Computed density and volume per atom for crystals that contain germanium

For 12 crystals that contain germanium, the table gives the density and volume per atom as obtained from PBEsol calculations carried out with VASP 6.6.1. The column with the mean atomic mass is taken from the formula of each crystal rather than computed.

```
crystal                     density (g/cm³)  mean atomic mass (u)  volume per atom (Å³)
Ge2Sn (Fddd)                          6.915                 87.99                  21.1
LaRhGe3 (I4mm)                        7.874                 91.94                  19.4
Si5Ge11 (Cm)                          4.475                 58.71                  21.8
Cu2GeCl4 (I4/mmm)                     3.753                 48.79                  21.6
NaGeBr3 (cubic perovskite)            3.515                 67.07                  31.7
NiGe (NiAs type)                      8.011                 65.66                  13.6
Ge3N4 (P6_3/m)                        5.261                 39.13                  12.3
Si3Ge5 (P1)                           4.297                 55.93                  21.6
Fe3Ge (Cu3Au type)                    8.662                 60.04                  11.5
SrGe2Se3 (P6/mmm)                     5.194                 78.30                  25.0
ZnGeAs2 (I-42d)                       5.325                 71.96                  22.4
Pt3Ge2 (Cmcm)                        15.177                146.10                  16.0
```

The volume per atom and the density run roughly against each other: a larger volume per atom usually comes with a lower density. The trend does not hold for LaRhGe3 and Ge3N4. With 19.4 Å³, LaRhGe3 has the larger volume per atom (against 12.3 Å³ for Ge3N4), but its density is higher: 7.874 g/cm³ against 5.261 g/cm³. For LaRhGe3 the volume per atom is the larger, yet its density is the higher. This follows from its heavier atoms, with a mean atomic mass of 91.94 u compared with 39.13 u for Ge3N4. Dividing mass by volume, the larger mass outweighs the larger volume. Of the crystals listed, NaGeBr3 has the largest volume per atom, 31.7 Å³, and Fe3Ge the smallest, 11.5 Å³.